# Computed mean nearest-neighbour distance and surface energy for films with (0001) faces

For 16 films with (0001) faces, the mean nearest-neighbour distance and surface energy were calculated with LDA using SIESTA, and the results are given in the following table.

| crystal | crystal structure | film | mean nearest-neighbour distance (Å) | surface energy (J/m²) |
|---|---|---|---|---|
| Rh2O3(0001) | R-3c | 7.0 Å | 1.950 | 1.937 |
| Rh(0001) | hcp | 4.3 Å | 2.592 | 2.652 |
| Si3N4(0001) | P6_3/m | 5.8 Å | 1.659 | 3.165 |
| Ni3S2(0001) | R32 | 7.0 Å | 2.176 | 1.849 |
| In3Ni2(0001) | P-3m1 | 15.8 Å | 2.595 | 1.459 |
| Na3P(0001) | P6_3/mmc | 8.8 Å | 2.835 | 0.439 |
| Na3Bi(0001) | P6_3/mmc | 9.6 Å | 3.079 | 0.346 |
| Sb(0001) | R-3m | 7.4 Å | 2.918 | 0.368 |
| Cd(0001) | hcp | 10.6 Å | 2.954 | 0.597 |
| Ni3Sn(0001) | P6_3/mmc | 8.4 Å | 2.479 | 2.045 |
| Mg(0001) | hcp | 10.3 Å | 3.131 | 0.691 |
| GeO2(0001) | P3_121 | 7.5 Å | 1.768 | 1.125 |
| Ag3Au2(0001) | R-3m | 11.8 Å | 2.847 | 1.487 |
| In2O3(0001) | R-3c | 12.1 Å | 2.084 | 1.469 |
| CoNi2(0001) | CdI2 type | 18.0 Å | 2.399 | 2.820 |
| Cu(0001) | hcp | 16.6 Å | 2.479 | 2.174 |

A smaller mean nearest-neighbour distance was usually found in the crystals whose surface energy was higher. One exception was Rh(0001), whose surface energy of 2.652 J/m² was higher than the 1.125 J/m² of GeO2(0001), while its mean nearest-neighbour distance, 2.592 Å, was larger than that of GeO2(0001), 1.768 Å.

In the comparison of Ni3Sn(0001) with In2O3(0001), the tendency did not hold either. Ni3Sn(0001) reached the higher surface energy of the two (2.045 J/m² versus 1.469 J/m²), yet its mean nearest-neighbour distance (2.479 Å) was larger than that of In2O3(0001) (2.084 Å). No crystal in the table exceeded Si3N4(0001) in surface energy (3.165 J/m²), and none fell below Na3Bi(0001) (0.346 J/m²).